**Calculated band gap, mean nearest-neighbour distance and density for crystals that contain actinium**

Calculated band gap, mean nearest-neighbour distance and density of 10 crystals that contain actinium (PBEsol, the unnamed code).

| crystal | band gap (eV) | mean nearest-neighbour distance (Å) | density (g/cm³) |
|---|---|---|---|
| AcN (wurtzite) | 0.00 | 2.517 | 8.25 |
| Ac2PH2Br (P-3m1) | 1.32 | 2.682 | 7.33 |
| Ac4AsPH4Br2 (C2/m) | 1.26 | 2.688 | 7.51 |
| Ac2AsH2Br (P-3m1) | 1.23 | 2.704 | 7.68 |
| Ac2BrClO2 (P4mm) | 4.11 | 2.734 | 7.67 |
| AcBrO (P4/nmm) | 3.95 | 2.764 | 7.95 |
| Ac4CuHgGe2 (R-3m) | 0.00 | 3.256 | 9.63 |
| Ac4LiHgGe2 (R-3m) | 0.00 | 3.329 | 8.87 |
| Ac4CdHgGe2 (R-3m) | 0.00 | 3.376 | 9.48 |
| Ac3Ge (P6_3/mmc) | 0.00 | 3.421 | 9.43 |

Ac3Ge has the largest mean nearest-neighbour distance (3.421 Å), AcN the smallest mean nearest-neighbour distance (2.517 Å). Crystals with a larger mean nearest-neighbour distance mostly have a higher density. Compared with AcN, Ac2BrClO2 has the larger mean nearest-neighbour distance (2.734 Å against 2.517 Å), yet its density of 7.67 g/cm³ is lower than the 8.25 g/cm³ of AcN. Ac3Ge and Ac4CuHgGe2 also depart from the tendency: the mean nearest-neighbour distance of Ac3Ge is larger (3.421 Å against 3.256 Å), but its density is lower (9.43 g/cm³ against 9.63 g/cm³).